We calculate the band gap, electron affinity and ionisation energy of 6 sheets that contain oxygen with LDA, running SIESTA, and collect the results in this table. A prior relaxation with rev-vdW-DF2 provides the crystal structures for these calculations.

```
crystal,form,band gap (eV),electron affinity (eV),ionisation energy (eV)
HfSnO3,single layer,3.4,2.1,5.5
GeSiO3,2 layers,3.2,2.5,5.7
PbC2O4,single layer,2.9,3.1,6.0
SnO,4 layers,0.4,3.9,4.3
WO2F2,3 layers,2.2,6.5,8.8
NiPO3,2 layers,0.3,7.0,7.3
```

The data show a tendency for the band gap to fall as the electron affinity rises, so crystals with a larger electron affinity mostly show a smaller band gap. The tendency does not hold for WO2F2 and SnO. Although WO2F2 has a larger electron affinity (6.5 eV, against 3.9 eV for SnO), its band gap of 2.2 eV is larger than the 0.4 eV of SnO. At 7.0 eV, the electron affinity of NiPO3 is the largest in the table. HfSnO3 sits at the other end with 2.1 eV.